## Calculated mean nearest-neighbour distance and work function for films with (001) faces

Below are the mean nearest-neighbour distance and work function of 15 films with (001) faces, each calculated with RPBE using SIESTA 5.4.2.

| crystal | crystal structure | film | mean nearest-neighbour distance (Å) | work function (eV) |
|---|---|---|---|---|
| ZrN(001) | rock salt | 11.5 Å | 2.265 | 2.0 |
| Ti2N(001) | rutile | 7.6 Å | 2.023 | 2.5 |
| LiAgPd(001) | – | 9 Å, Li at the surface | 2.698 | 2.6 |
| TiNiSi2(001) | Pmmn | 9.7 Å | 2.398 | 3.2 |
| ZrC(001) | – | 9 Å, Zr at the surface | 2.314 | 3.5 |
| ZnGa3Au4(001) | – | 13 Å, Zn at the surface | 2.653 | 3.6 |
| ZrNbC2(001) | – | 9 Å, Nb at the surface | 2.202 | 3.6 |
| ZrHfC2(001) | – | 9 Å, Hf at the surface | 2.302 | 3.7 |
| Ag2Pd(001) | – | 9 Å, Ag at the surface | 2.874 | 3.8 |
| GaAu(001) | – | 13 Å, Ga at the surface | 2.681 | 4.0 |
| AlGa3Au4(001) | – | 13 Å, Al at the surface | 2.658 | 4.1 |
| CuAgPd(001) | – | 9 Å, Cu at the surface | 2.643 | 4.3 |
| NiSi(001) | Pmmn | 18.7 Å | 2.379 | 4.5 |
| AgAuPd(001) | – | 9 Å, Au at the surface | 2.856 | 4.7 |
| VO2(001) | P4_2/mnm | 5.7 Å | 1.785 | 4.8 |

Across this table, knowing the mean nearest-neighbour distance says little about the work function.